The maximum atomic spin moment and density below were calculated for 8 crystals of space group R3m with PBEsol, using VASP.

| crystal | max. spin moment of an atom (μB) | density (g/cm³) |
|---|---|---|
| SrEuNF | 6.54 | 6.46 |
| Fe2NiPt | 2.71 | 12.27 |
| CoCuPt2 | 1.83 | 16.03 |
| MnCdSeS | 4.20 | 5.93 |
| AlFe4Pd2Bi | 2.82 | 9.86 |
| Co2NiRu2 | 1.69 | 10.64 |
| Fe3Co3Si2 | 2.69 | 7.81 |
| ZnFeTe2 | 2.92 | 5.84 |

In most cases, a crystal with a higher density has a smaller maximum atomic spin moment. Compare SrEuNF and ZnFeTe2: the density of SrEuNF is higher (6.46 g/cm³ against 5.84 g/cm³), but its maximum atomic spin moment is larger (6.54 μB against 2.92 μB). Of all entries, CoCuPt2 has the highest density (16.03 g/cm³) and ZnFeTe2 the lowest density (5.84 g/cm³). Of the crystals, 3 contain cobalt. Their mean density is 11.49 g/cm³, against 8.07 g/cm³ for the others.